Each of the 11 films with (001) faces that contain ruthenium in the table was calculated with PBE in GPAW, and the columns give the resulting work function and density of states near the Fermi level. A prior relaxation with PBEsol provided the crystal structures for these calculations.

```
crystal          crystal structure                     film  work function (eV)  DOS within 0.2 eV of the Fermi level (states/eV per atom)
TiRuGe(001)                 P4/nmm                   18.2 Å                3.85                                                      0.436
CoRuSi2(001)                     –   9 Å, Ru at the surface                4.46                                                      0.474
Co2IrRuSi4(001)                  –   9 Å, Ir at the surface                4.67                                                      0.575
RuO2(001)                   rutile                    4.6 Å                4.40                                                      0.646
Co2PtRuSi4(001)                  –   9 Å, Pt at the surface                4.76                                                      0.656
Co2NiRuSi4(001)                  –   9 Å, Ni at the surface                4.62                                                      0.693
Pt2Ru3(001)                      –   9 Å, Pt at the surface                5.34                                                      1.058
RuWMo(001)                       –  13 Å, Ru at the surface                4.59                                                      1.163
Ni2Ru3(001)                      –   9 Å, Ni at the surface                4.71                                                      1.285
Ir2Ru3(001)                      –   9 Å, Ir at the surface                5.39                                                      1.329
Ru(001)                          –   9 Å, Ru at the surface                4.84                                                      1.476
```

Most crystals with a larger work function also show a higher density of states near the Fermi level, although the pattern is not strict. Compare Co2PtRuSi4(001) and RuWMo(001): the work function is 4.76 eV for Co2PtRuSi4(001) and 4.59 eV for RuWMo(001), yet the density of states near the Fermi level of Co2PtRuSi4(001), 0.656 states/eV per atom, is lower than that of RuWMo(001), 1.163 states/eV per atom. The largest work function in the table belongs to Ir2Ru3(001) (5.39 eV), the smallest to TiRuGe(001) (3.85 eV).